Calculations with PBE, run in VASP, provide the band gap, density and volume per atom of the 11 crystals of space group Cc listed below.

\begin{tabular}{lrrr}
\hline
crystal & band gap (eV) & density (g/cm³) & volume per atom (Å³) \\
\hline
CuPdIr2B2 & 0.000 & 12.991 & 12.27 \\
ZrHf3N2 & 0.000 & 11.595 & 15.63 \\
Pb4TeS3 & 0.576 & 7.537 & 28.99 \\
YPd3I2N2 & 0.000 & 6.170 & 23.21 \\
Ga2PbO4 & 3.446 & 6.141 & 15.86 \\
YNbZn2O6 & 3.319 & 5.007 & 13.55 \\
ZrTi3Si4 & 0.000 & 4.596 & 15.68 \\
Ga3P2N & 0.896 & 4.552 & 17.34 \\
Si3Ge4Sn & 0.000 & 4.329 & 23.66 \\
Si3Ge & 0.000 & 3.396 & 19.18 \\
TiSiN2O & 2.426 & 2.768 & 14.39 \\
\hline
\end{tabular}

The volume per atom is largest for Pb4TeS3, with 28.99 Å³, and smallest for CuPdIr2B2, with 12.27 Å³. Within this set, the volume per atom does not follow the band gap in any recognizable way. A mean volume per atom of 14.60 Å³ is found for the 3 entries that contain oxygen, against 19.50 Å³ for the rest of the table.